The table below lists the band gaps of 8 crystals with the half-Heusler structure, calculated with WC in Elk. Structure relaxation had been done in advance, with PBEsol. The mean atomic mass in the table was taken from the formula, not calculated.

```
crystal,band gap (eV),mean atomic mass (u)
LuNiSb,0.21,118
LuPtSb,0.00,164
LiMgBi,0.50,80
LiMgAs,1.26,35
VRuSi,0.00,60
LiMgSb,1.08,51
YNiSb,0.30,90
HfWSi,0.00,130
```

On the whole, the band gap tended to be smaller where the mean atomic mass was higher. The trend did not hold for LuNiSb and VRuSi: LuNiSb had the higher mean atomic mass (118 u, against 60 u for VRuSi), but its band gap, 0.21 eV, was larger than that of VRuSi, 0.00 eV. For the 3 crystals that contain magnesium, the mean band gap came to 0.95 eV, compared with 0.10 eV for the others.